# Table of maximum zone-centre phonon frequency without LO shift and c-axis lattice thermal conductivity at 300 K for crystals that contain oxygen

We computed the maximum zone-centre phonon frequency without LO shift and c-axis lattice thermal conductivity at 300 K of 6 crystals that contain oxygen at the PBEsol level in the unnamed code, and the table gathers the values.

| crystal | max. phonon at Γ, no LO shift (cm⁻¹) | c-axis lattice thermal conductivity at 300 K (W/(m K)) |
|---|---|---|
| CaWO4 (I4_1/a) | 906 | 2.01 |
| La2O3 (P-3m1) | 438 | 3.66 |
| ScInO3 (R32) | 611 | 9.21 |
| LaVO4 (I4_1/amd) | 870 | 9.48 |
| AlGaIn2O6 (P-6m2) | 715 | 17.38 |
| MgSiO3 (R3c) | 831 | 18.95 |

We find no clear relation between the maximum zone-centre phonon frequency without LO shift and the c-axis lattice thermal conductivity at 300 K in this table.